## Distance to the site's neighbours and change in volume per atom of point defects in crystals that contain tellurium

Here are 16 point defects in crystals that contain tellurium. For each one the table gives the distance to the site's neighbours and change in volume per atom. These are calculated values, from MACE-MPA-0+D3(BJ) runs in MACE 0.3.16.

```
crystal      crystal structure                                           defect  mean distance to neighbours (Å)  change in volume (%)
ScSbTeSe2                  R3m                       Br-doped, cell of 35 atoms                           3.0504                 0.412
MgCdTe2                   P3m1                       Sb-doped, cell of 36 atoms                           3.0300                 1.180
BiSbTe2Se                   Cm                       Cd-doped, cell of 30 atoms                           2.9988                −1.459
Bi4Te3                    R-3m                                          16.7% P                           2.9713                −4.729
Mo2TeSe3                  P3m1                       Bi-doped, cell of 24 atoms                           2.8276                 1.298
CdHg2Te3                    C2                                         8.33% Bi                           2.8022                −0.124
Zn4HgTe5                   R3m                                         8.33% Al                           2.6538                −0.276
Ga8Te3Se5                 P3m1                                           20% Sb                           2.6453                 1.866
Zn2HgTe2Se                P3m1                       Mn-doped, cell of 24 atoms                           2.6236                 0.412
W2Mo2Te3Se5               P3m1                        V-doped, cell of 36 atoms                           2.5846                −0.184
Zn4TeSe3                 P-43m                       Li-doped, cell of 32 atoms                           2.5148                 0.223
Ga3InTeSe3                  P1                       Ge-doped, cell of 32 atoms                           2.5101                 0.212
Hg2TeSe                    R3m                       Cu-doped, cell of 28 atoms                           2.4893                −3.082
Sc2TeSe2                   R3m  7.14% P, −1% biaxial strain in the (0001) plane                           2.4737                −0.334
Mo2TeSe2S                 P3m1                                            25% V                           2.4350                −0.862
Be4TeO7                  F-43m                       Cl-doped, cell of 48 atoms                           1.9553                 3.217
```

The distance to the site's neighbours says little about the change in volume per atom here. The two do not follow each other in any clear way.